All the values in the table below come from calculations, not measurements: PBE in CP2K was used to work out the formation energy and mean nearest-neighbour distance of 7 crystals of space group P3m1 that contain nitrogen.

```
crystal	formation energy (eV/atom)	mean nearest-neighbour distance (Å)
Al3BN4	-1.15	1.770
AlGaInN3	-0.52	1.969
Zr3Mo3C2N4	-0.65	2.248
Hf3Mo3C2N4	-0.72	2.226
Ga5InAs5N	-0.14	2.409
In8P3N5	0.08	2.296
Ti3Mo3C2N4	-0.81	2.159
```

The mean nearest-neighbour distance ranges from 1.770 Å for Al3BN4 up to 2.409 Å for Ga5InAs5N. The mean nearest-neighbour distance and the formation energy tend to rise together in this table, although not without exception. Compare Hf3Mo3C2N4 with AlGaInN3. Although Hf3Mo3C2N4 has the larger mean nearest-neighbour distance of the two (2.226 Å and 1.969 Å), its formation energy of -0.72 eV/atom is lower than the -0.52 eV/atom of AlGaInN3.